Volume per atom, Poisson's ratio and heat capacity at 300 K for a set of crystals of three elements

This table gives calculated volume per atom, Poisson's ratio and heat capacity at 300 K for 16 crystals of three elements. The method is PET-OMAD-S, and the calculations were done in UPET.

<table>
<tr><th>crystal</th><th>structure</th><th>volume per atom (Å³)</th><th>Poisson's ratio</th><th>isobaric heat capacity at 300 K (J/(K·mol of atoms))</th></tr>
<tr><td>Y3InC</td><td>Pm-3m</td><td>23.031</td><td>0.188</td><td>23.10</td></tr>
<tr><td>Na2BrCl</td><td>P4/mmm</td><td>24.190</td><td>0.252</td><td>25.82</td></tr>
<tr><td>ZnGeP2</td><td>I-42d</td><td>19.700</td><td>0.255</td><td>21.98</td></tr>
<tr><td>KInSe2</td><td>I4/mcm</td><td>27.640</td><td>0.259</td><td>25.37</td></tr>
<tr><td>KSnBi</td><td>P6_3mc</td><td>37.623</td><td>0.264</td><td>25.05</td></tr>
<tr><td>Al3Co2Rh</td><td>P-3m1</td><td>11.924</td><td>0.273</td><td>22.14</td></tr>
<tr><td>SrPb3S4</td><td>Pm-3m</td><td>25.959</td><td>0.283</td><td>25.05</td></tr>
<tr><td>Ga3InN4</td><td>Cm</td><td>12.377</td><td>0.289</td><td>18.54</td></tr>
<tr><td>Ca2MgPd2</td><td>Immm</td><td>22.042</td><td>0.303</td><td>24.21</td></tr>
<tr><td>Sc4Cu3Ru</td><td>Im-3m</td><td>16.316</td><td>0.313</td><td>24.06</td></tr>
<tr><td>MgNi3C</td><td>Pm-3m</td><td>10.733</td><td>0.322</td><td>21.10</td></tr>
<tr><td>Pd2PtTe6</td><td>R-3</td><td>23.872</td><td>0.324</td><td>24.74</td></tr>
<tr><td>SrCd2Ge2</td><td>I4/mmm</td><td>23.238</td><td>0.343</td><td>25.15</td></tr>
<tr><td>BaSrCl4</td><td>P4/mmm</td><td>29.560</td><td>0.351</td><td>25.31</td></tr>
<tr><td>NiSiGe</td><td>half-Heusler</td><td>14.099</td><td>0.363</td><td>23.12</td></tr>
<tr><td>KNa3O2</td><td>Pn-3m</td><td>16.284</td><td>0.393</td><td>23.85</td></tr>
</table>

Among these crystals, KSnBi has the largest volume per atom (37.623 Å³) and MgNi3C the smallest volume per atom (10.733 Å³). The heat capacity at 300 K mostly follows the volume per atom. A larger volume per atom usually comes with a higher heat capacity at 300 K.

Compare KSnBi with Na2BrCl. With 37.623 Å³ against 24.190 Å³, KSnBi has the larger volume per atom. Its heat capacity at 300 K, however, is lower, at 25.05 J/(K·mol of atoms) against 25.82 J/(K·mol of atoms). The mean volume per atom is 27.182 Å³ for the 3 crystals that contain potassium and 19.772 Å³ for all others.